**Substitution energy and maximum gap near the Fermi level of point defects in crystals that contain bromine**

In this exercise we look at 9 point defects in crystals that contain bromine. Their substitution energy and maximum gap near the Fermi level were calculated with PBE, using VASP, and are listed in the table.

| crystal | crystal structure | defect | substitution energy (eV) | max. gap near the Fermi level (eV) |
|---|---|---|---|---|
| Cs2ZnBr4 | Pnma | Cl-doped, cell of 28 atoms | −0.29 | 3.80 |
| Zn2PBr | R3m | S-doped, +1% biaxial strain in the (0001) plane, cell of 28 atoms | −0.23 | 0.34 |
| RbBr | Immm | Ca-doped, +3% biaxial strain in the (110) plane, cell of 32 atoms | 1.26 | 3.88 |
| Cs2BrCl | R-3m | I-doped, cell of 28 atoms | 0.50 | 4.17 |
| CuAgBr2 | R3m | Hg-doped, cell of 28 atoms | 0.26 | 0.98 |
| K6BrCl5 | P2/m | Sr-doped, cell of 24 atoms | 0.89 | 4.39 |
| Li4Br3Cl | Pm-3m | O-doped, cell of 32 atoms | 1.73 | 5.11 |
| CaMgAsBr | Pmm2 | Te-doped, cell of 32 atoms | 0.06 | 0.98 |
| Ag3BrCl2 | Immm | Cu-doped, cell of 30 atoms | 0.15 | 0.94 |

The substitution energy ranges from −0.29 eV for Cl-doped Cs2ZnBr4 to 1.73 eV for O-doped Li4Br3Cl. In most cases, a crystal with a higher substitution energy also has a larger maximum gap near the Fermi level. Against this tendency, Cu-doped Ag3BrCl2 has a higher substitution energy than Cl-doped Cs2ZnBr4 (0.15 eV against −0.29 eV) and still a smaller maximum gap near the Fermi level (0.94 eV against 3.80 eV). Splitting the table, the 4 crystals that contain chlorine give a mean substitution energy of 0.82 eV and the remaining ones 0.21 eV. Each defect is neutral, and its energy is counted for atoms exchanged with the pure elements.